# Properties of films that contain ruthenium: density of states near the Fermi level and maximum atomic spin moment

Calculated values of density of states near the Fermi level and maximum atomic spin moment are given below for 7 films that contain ruthenium. All calculations were performed with r2SCAN in the unnamed code.

```
crystal            crystal structure                     film  DOS within 0.2 eV of the Fermi level (states/eV per atom)  max. spin moment of an atom (μB)
FeRu2Pb(110)                 Heusler                    6.6 Å                                                        0.7                              3.36
Al6Ni5Cu4Ru5(110)                  –  10 Å, Cu at the surface                                                        0.5                              1.06
Al5CoRu4(110)                 P4/mmm                    6.3 Å                                                        0.7                              1.39
LiZn2Ru(100)                       –   7 Å, Li at the surface                                                        0.4                              0.98
Al4Co3Ni2Ru3(100)               P2/m                   18.2 Å                                                        0.8                              1.63
In7Tl2Ru3(100)                     –  10 Å, Tl at the surface                                                        0.5                              1.19
TiRuO4(010)                     Cmmm                    9.9 Å                                                        0.3                              1.17
```

Crystals with a larger maximum atomic spin moment mostly have a higher density of states near the Fermi level as well. One exception is given by FeRu2Pb(110) and Al4Co3Ni2Ru3(100), with values of maximum atomic spin moment of 3.36 μB and 1.63 μB and values of density of states near the Fermi level of 0.7 states/eV per atom and 0.8 states/eV per atom. Here the crystal with the larger maximum atomic spin moment, FeRu2Pb(110), has the lower density of states near the Fermi level.